Calculations with PBEsol in SIESTA gave the band gap and formation energy of 10 crystals of space group P4/mmm that contain oxygen, which are collected in the table. Unlike the other columns, the mean atomic mass was not calculated but derived from the formula. It should be recorded that calculations of this type do not settle whether the crystals can be made, and some have not been made.

```
crystal     band gap (eV)  formation energy (eV/atom)  mean atomic mass (u)
SrCaTi2O6            1.82                      −3.371                  31.9
Sr2VMnO6             0.00                      −2.871                  37.7
Ba3ZrTi2O9           1.75                      −3.493                  49.5
Sr2NbSnO6            0.00                      −2.663                  48.3
TiNbSn2O6            0.00                      −2.261                  47.4
LaVSO2               0.00                      −2.433                  50.8
K3VBi2O9             0.00                      −1.435                  48.7
CaZrSO2              1.79                      −2.743                  39.1
Y2ScAlO6             2.36                      −3.317                  34.6
TaO2F                1.39                      −2.974                  58.0
```

Of the crystals listed, 3 contain vanadium. Their mean band gap is 0.00 eV, while that of the others is 1.30 eV. As a tendency, the crystals whose band gap is larger show a lower formation energy. CaZrSO2 and TaO2F do not follow the tendency. The band gap is 1.79 eV for CaZrSO2 and 1.39 eV for TaO2F, so larger for CaZrSO2, while the formation energy of CaZrSO2 (−2.743 eV/atom) is higher than that of TaO2F (−2.974 eV/atom). Y2ScAlO6 and Ba3ZrTi2O9 form a further pair that does not follow the tendency. For Y2ScAlO6 the band gap is 2.36 eV and for Ba3ZrTi2O9 it is 1.75 eV, so the band gap of Y2ScAlO6 is larger. The formation energy of Y2ScAlO6, −3.317 eV/atom, is still higher than that of Ba3ZrTi2O9, −3.493 eV/atom.